# Comparing surface energy and mean nearest-neighbour distance across films with (11-20) faces that contain nitrogen

I calculated the surface energy and mean nearest-neighbour distance of 15 films with (11-20) faces that contain nitrogen with PET-MAD-S 1.6+D3(BJ). The program used was UPET 0.3.1. The results are collected in the table.

```
crystal           crystal structure    film  surface energy (J/m²)  mean nearest-neighbour distance (Å)
GaAl3N4(11-20)                 P3m1   7.9 Å                   2.59                               1.8408
Al2PN(11-20)                   P3m1   3.5 Å                   0.58                               1.9023
InN(11-20)                 wurtzite   5.3 Å                   1.71                               2.0848
YAlN2(11-20)                   R-3m   8.0 Å                   2.44                               2.0569
CsLaNF(11-20)                   R3m   3.9 Å                   0.63                               2.3974
ScAl2InN4(11-20)               R-3m   4.6 Å                   3.08                               2.0281
InAlN2(11-20)                  P3m1   9.9 Å                   1.73                               1.9142
Ca2NCl(11-20)                 P-3m1   7.2 Å                   1.08                               2.3670
ZnSiN2(11-20)                  P3m1   4.6 Å                   1.75                               1.7433
NaSnN(11-20)                 P6_3mc  10.0 Å                   0.99                               2.1778
AlBN2(11-20)                   P3m1  10.0 Å                   1.23                               1.5967
GaInN2(11-20)                  P3m1   6.7 Å                   1.61                               1.9380
GaIn3N4(11-20)                  R3m   8.6 Å                   1.62                               2.0282
ScInPN(11-20)                   R3m   5.6 Å                   1.06                               2.1587
CdSiN2(11-20)                   R3m   9.4 Å                   0.59                               1.8136
```

- Knowing the mean nearest-neighbour distance of a crystal in this table does not help much to guess its surface energy.
- Al2PN(11-20) and InAlN2(11-20) have nearly the same mean nearest-neighbour distance, 1.9023 Å and 1.9142 Å. Their surface energy, however, is clearly different: 0.58 J/m² against 1.73 J/m².
- Of all crystals in the table, CsLaNF(11-20) has the largest mean nearest-neighbour distance, at 2.3974 Å. AlBN2(11-20) has the smallest mean nearest-neighbour distance, at 1.5967 Å.